### Crystals of three elements and their maximum atomic spin moments

The table below lists the maximum atomic spin moments of 10 crystals of three elements, as calculated with PBEsol in FLEUR. All calculations start from geometries that had been relaxed with PBE. The column for mean atomic mass follows from the formula of each crystal and does not depend on the calculations.

| crystal | structure | max. spin moment of an atom (μB) | mean atomic mass (u) |
|---|---|---|---|
| NaMnF3 | cubic perovskite | 4.4 | 27.0 |
| Cu3Pt2Ir | P3m1 | 0.3 | 128.8 |
| ZnCo3F8 | P2/m | 2.6 | 32.8 |
| MnSnO3 | R-3 | 4.3 | 44.3 |
| Mn2Cd2N | Cmmm | 2.8 | 69.7 |
| NbMnFe4 | P-6m2 | 3.3 | 61.9 |
| AlFe2Co3 | P4/mmm | 2.8 | 52.6 |
| LiCo6Bi4 | P-6m2 | 1.2 | 108.8 |
| TaRuC2 | P4/mmm | 0.3 | 76.5 |
| TiFeO3 | R-3 | 3.6 | 30.3 |

A higher mean atomic mass is usually accompanied by a smaller maximum atomic spin moment in this table. An exception is NbMnFe4 compared with ZnCo3F8. Its mean atomic mass is higher: 61.9 u versus 32.8 u. Its maximum atomic spin moment is larger: 3.3 μB versus 2.6 μB.